### Crystals of space group R-3m compared by density of states near the Fermi level and Fermi velocity

Calculated values of density of states near the Fermi level and Fermi velocity for 10 crystals of space group R-3m are collected in the table. The calculations used r2SCAN in VASP. All structures come from an earlier relaxation with PBE, a different method. The column of mean atomic mass follows from the formula alone.

| crystal | DOS within 0.2 eV of the Fermi level (states/eV per atom) | mean Fermi velocity (×10⁵ m/s) | mean atomic mass (u) |
|---|---|---|---|
| PdPt | 1.815 | 3.456 | 150.8 |
| Y2C | 0.769 | 2.369 | 63.3 |
| TiMoN2 | 0.522 | 5.432 | 43.0 |
| AlW | 0.506 | 6.195 | 105.4 |
| Ti2Si | 0.487 | 2.276 | 41.3 |
| EuCuO2 | 0.419 | 1.147 | 61.9 |
| AlAuTe2 | 0.399 | 7.006 | 119.8 |
| TiTaB2 | 0.336 | 7.273 | 62.6 |
| Al2AsP | 0.284 | 7.079 | 40.0 |
| AlPt | 0.257 | 10.197 | 111.0 |

A tendency is clear: where the Fermi velocity is higher, the density of states near the Fermi level is mostly lower. Against the trend, the density of states near the Fermi level of PdPt (1.815 states/eV per atom) is higher than that of EuCuO2 (0.419 states/eV per atom), even though the Fermi velocity of PdPt is higher, 3.456 ×10⁵ m/s against 1.147 ×10⁵ m/s.